Crystals of space group I4_1/amd: density, elastic constant C12 and volume per atom

The table lists the calculated density, elastic constant C12 and volume per atom of 14 crystals of space group I4_1/amd, obtained with PET-OMat-S in UPET 0.3.1.

```
crystal   density (g/cm³)  C12 (GPa)  volume per atom (Å³)
HfNiN2              10.43        100                  10.6
HfCuN2               9.69        184                  11.6
HfZnN2               9.73        191                  11.6
YScN2                5.10         87                  13.2
NiPd                10.39        171                  13.2
NiAg                 9.78        147                  14.1
VPbO4                6.05         31                  14.7
BaLi4N2              3.01         12                  15.2
ScZn2                5.62         41                  17.3
Si2Ge                3.34         22                  21.4
ScCd2                6.78         51                  22.0
Na2NiCl4             2.45         37                  23.9
Si2Sn                3.86         26                  25.1
LiBiTe2              6.49         12                  30.2
```

In most cases the volume per atom is smaller where the elastic constant C12 is higher. The tendency does not hold for Na2NiCl4 and BaLi4N2: the elastic constant C12 of Na2NiCl4 is higher (37 GPa against 12 GPa), while its volume per atom is larger (23.9 Å³ against 15.2 Å³). The comparison of ScCd2 with VPbO4 also runs counter to the tendency. The elastic constant C12 of ScCd2 is higher (51 GPa against 31 GPa), while its volume per atom (22.0 Å³) is larger than that of VPbO4 (14.7 Å³). The mean elastic constant C12 is 158 GPa for the 3 crystals that contain hafnium and 58 GPa for the remainder.